**Results for crystals that contain silicon: minimum direct gap and mean nearest-neighbour distance**

Below are minimum direct gap and mean nearest-neighbour distance for 14 crystals that contain silicon, as obtained from calculations with LAK in VASP.

| crystal | minimum direct gap (eV) | mean nearest-neighbour distance (Å) |
|---|---|---|
| Si5Ge3 (Amm2) | 1.2 | 2.398 |
| SiC (R-3m) | 2.6 | 1.769 |
| Si3GeO8 (P2) | 5.2 | 1.773 |
| Sr3Si2As4 (C2/c) | 1.5 | 2.635 |
| SiO2 (rutile) | 6.7 | 1.761 |
| SiGe (P-6m2) | 1.1 | 2.402 |
| Ru4SiGe3 (R3) | 0.4 | 2.442 |
| SiGe (wurtzite) | 1.1 | 2.421 |
| SiO2 (Fd-3m) | 5.6 | 1.600 |
| SiO2 (P3_221) | 6.8 | 1.610 |
| CaLa2SiO6 (R-3) | 4.9 | 1.984 |
| FeSi (P2_13) | 0.6 | 2.273 |
| ScNbSi2O8 (I-4m2) | 3.4 | 1.701 |
| SiC (zinc blende) | 5.5 | 1.891 |

Where the mean nearest-neighbour distance is larger, the minimum direct gap is usually smaller. Sr3Si2As4 and FeSi do not follow this tendency. Sr3Si2As4 has the larger mean nearest-neighbour distance (2.635 Å against 2.273 Å), but its minimum direct gap is larger (1.5 eV against 0.6 eV).

SiO2 (P3_221) has the largest minimum direct gap, at 6.8 eV. Ru4SiGe3 has the smallest, at 0.4 eV. The mean nearest-neighbour distance of SiC (R-3m) (1.769 Å) is close to that of SiO2 (rutile) (1.761 Å), while their minimum direct gaps are 2.6 eV and 6.7 eV. Of the crystals listed, 6 contain oxygen. Their mean minimum direct gap is 5.4 eV, against 1.8 eV for the others.